# Table of volume per atom and density for crystals of space group P3m1

The table lists volume per atom and density for 9 crystals of space group P3m1, calculated with PBEsol in Quantum ESPRESSO.

| crystal | volume per atom (Å³) | density (g/cm³) |
|---|---|---|
| MgZn2AsP | 17.8 | 4.9 |
| MnHgS2 | 23.1 | 5.7 |
| Al2GaAsP2 | 21.1 | 3.4 |
| BeCdTeSe | 25.0 | 5.5 |
| TaVCN | 9.9 | 10.8 |
| GePbC2 | 14.8 | 8.5 |
| TaSiC2 | 12.2 | 8.0 |
| AlCuAg | 14.5 | 7.6 |
| In2BAs3 | 23.2 | 5.5 |

Where the density is higher, the volume per atom is usually smaller. An exception: BeCdTeSe has the higher density (5.5 g/cm³ against 3.4 g/cm³ for Al2GaAsP2) but a larger volume per atom (25.0 Å³ against 21.1 Å³). BeCdTeSe is denser than Al2GaAsP2 although its volume per atom is larger, because its atoms are heavier on average: 82.00 u against 43.43 u. Compared with MgZn2AsP, MnHgS2 too has a higher density (5.7 g/cm³ to 4.9 g/cm³) and yet a larger volume per atom (23.1 Å³ to 17.8 Å³). MnHgS2 has the larger volume per atom, yet it is denser than MgZn2AsP. This is because its atoms are heavier on average (79.91 u against 52.19 u). Crystals that contain carbon (3 in all) average 12.3 Å³ in volume per atom, against 20.8 Å³ for the remaining ones. With 25.0 Å³, BeCdTeSe tops the table in volume per atom. At the bottom is TaVCN, with 9.9 Å³.